The table lists the change in volume per atom and distance to the site's neighbours of 15 point defects in crystals that contain zinc, calculated with PBEsol in GPAW.

| crystal | crystal structure | defect | change in volume (%) | mean distance to neighbours (Å) |
|---|---|---|---|---|
| ZnS | wurtzite | 25% Ga | 5.7 | 2.473 |
| ZnGeO3 | R-3 | Au-doped, cell of 40 atoms | 2.3 | 2.162 |
| SrZn13 | Fm-3c | Au-doped, cell of 28 atoms | 1.7 | 2.667 |
| Zn2BeCd3S6 | P3m1 | Bi-doped, cell of 36 atoms | 1.5 | 2.713 |
| ZnCd5SeS5 | P2 | Sb-doped, cell of 24 atoms | 2.5 | 2.716 |
| Mg3Zn4O7 | Cm | 14.3% N | 0.6 | 1.995 |
| ZnCd2HgS4 | P3m1 | 25% As | 1.4 | 2.602 |
| Mg3ZnS4 | Pm-3m | Al-doped, cell of 32 atoms | 0.4 | 2.477 |
| LiZn | Fd-3m | Pb-doped, cell of 32 atoms | 3.0 | 2.783 |
| MgZnTe2 | P-4m2 | 12.5% Sb | −0.2 | 2.684 |
| Y2ZnSe4 | spinel | 25% Zr | −3.1 | 2.716 |
| ZnCd3Se4 | P3m1 | 16.7% Al | −1.0 | 2.497 |
| Cu2ZnSnS4 | I-42m | W-doped, cell of 32 atoms | 2.7 | 2.271 |
| Zn2Cd2SeS3 | P3m1 | 8.33% P | −0.1 | 2.420 |
| Li2ZnCl4 | spinel | Te-doped, cell of 28 atoms | 3.4 | 2.734 |

In the table, Mg3Zn4O7 with 14.3% N has the smallest distance to the site's neighbours, 1.995 Å, and Pb-doped LiZn the largest, 2.783 Å. Distance to the site's neighbours and change in volume per atom show no consistent trend with respect to each other here. For Bi-doped Zn2BeCd3S6 and Y2ZnSe4 with 25% Zr the distance to the site's neighbours nearly matches (2.713 Å, 2.716 Å), while the change in volume per atom clearly does not (1.5 %, −3.1 %).